### The minimum direct gaps of crystals that contain carbon

For 13 crystals that contain carbon we have calculated the minimum direct gaps with LAK, using VASP 6.6.1, and the results are collected in the following table. The crystal structures had been relaxed beforehand with another method, PBEsol. Unlike the other columns, the mean atomic mass is not calculated but follows from the formula alone.

```json
[
  {"crystal": "SiCO4 (P2_1)", "minimum direct gap (eV)": 7.2, "mean atomic mass (u)": 17},
  {"crystal": "SrCO3 (Pnma)", "minimum direct gap (eV)": 5.1, "mean atomic mass (u)": 30},
  {"crystal": "NaC (I4_1/acd)", "minimum direct gap (eV)": 3.8, "mean atomic mass (u)": 18},
  {"crystal": "SiSnC2 (P-4m2)", "minimum direct gap (eV)": 2.7, "mean atomic mass (u)": 43},
  {"crystal": "CoCO3 (R-3c)", "minimum direct gap (eV)": 1.8, "mean atomic mass (u)": 24},
  {"crystal": "ZrSi4C5 (R3m)", "minimum direct gap (eV)": 1.4, "mean atomic mass (u)": 26},
  {"crystal": "TiSiC2 (P-4m2)", "minimum direct gap (eV)": 1.1, "mean atomic mass (u)": 25},
  {"crystal": "VTlGeC (R3m)", "minimum direct gap (eV)": 1.0, "mean atomic mass (u)": 85},
  {"crystal": "TiC (zinc blende)", "minimum direct gap (eV)": 0.9, "mean atomic mass (u)": 30},
  {"crystal": "TiC (P6_3mc)", "minimum direct gap (eV)": 0.6, "mean atomic mass (u)": 30},
  {"crystal": "ZrSi5Ge5C (Cm)", "minimum direct gap (eV)": 0.6, "mean atomic mass (u)": 51},
  {"crystal": "Sr6CSN2 (P4/mmm)", "minimum direct gap (eV)": 0.5, "mean atomic mass (u)": 60},
  {"crystal": "Sr6TeCN2 (P4/mmm)", "minimum direct gap (eV)": 0.4, "mean atomic mass (u)": 69}
]
```

The minimum direct gap spans a range from 0.4 eV for Sr6TeCN2 up to 7.2 eV for SiCO4. A larger minimum direct gap mostly goes together with a lower mean atomic mass in this table, although some crystals depart from this. Exceptions exist, and SrCO3 and CoCO3 provide one. Although SrCO3 has the larger minimum direct gap of the two, 5.1 eV against 1.8 eV, its mean atomic mass of 30 u is higher than that of CoCO3, 24 u. The same kind of exception appears when SiSnC2 is set beside TiSiC2. Here SiSnC2 has the larger minimum direct gap (2.7 eV, compared with 1.1 eV), and yet its mean atomic mass is higher (43 u, compared with 25 u). Among the 3 crystals that contain oxygen, the mean minimum direct gap is 4.7 eV. The remaining crystals have a mean of 1.3 eV.